### Calculated density of states near the Fermi level and Fermi velocity for crystals with the half-Heusler structure

The rows hold 16 crystals with the half-Heusler structure. Their density of states near the Fermi level and Fermi velocity are calculated values, obtained with PBEsol in SIESTA. Unlike the other values, mean atomic mass is taken directly from the formula.

| crystal | DOS within 0.2 eV of the Fermi level (states/eV per atom) | mean Fermi velocity (×10⁵ m/s) | mean atomic mass (u) |
|---|---|---|---|
| TiNiSb | 1.22 | 2.33 | 76.1 |
| NiPdSi | 0.64 | 4.86 | 64.4 |
| ScInSn | 0.99 | 4.11 | 92.8 |
| MgPtSb | 0.41 | 8.02 | 113.7 |
| HgPtSn | 0.45 | 9.18 | 171.5 |
| MgAgSb | 0.17 | 7.36 | 84.6 |
| MgNiSb | 0.49 | 6.62 | 68.3 |
| MgAuSn | 0.34 | 10.21 | 113.3 |
| CoSiC | 0.43 | 5.17 | 33.0 |
| MnPtAs | 0.28 | 6.22 | 108.3 |
| InAgSn | 0.30 | 9.80 | 113.8 |
| HfCoSi | 1.57 | 1.68 | 88.5 |
| MgPdSb | 0.41 | 8.14 | 84.2 |
| HfAlPd | 1.78 | 1.52 | 104.0 |
| NaScSn | 0.23 | 4.30 | 62.2 |
| VPtSi | 0.80 | 1.66 | 91.4 |

The highest density of states near the Fermi level belongs to HfAlPd (1.78 states/eV per atom), and the lowest density of states near the Fermi level to MgAgSb (0.17 states/eV per atom). Where the density of states near the Fermi level is higher, the Fermi velocity is mostly lower. Compare HgPtSn with NaScSn. The density of states near the Fermi level is 0.45 states/eV per atom for HgPtSn and 0.23 states/eV per atom for NaScSn. The Fermi velocity is 9.18 ×10⁵ m/s and 4.30 ×10⁵ m/s. So HgPtSn has the higher density of states near the Fermi level and yet the higher Fermi velocity. Split the table. The 5 crystals that contain magnesium average 0.36 states/eV per atom in density of states near the Fermi level, the remaining ones 0.79 states/eV per atom.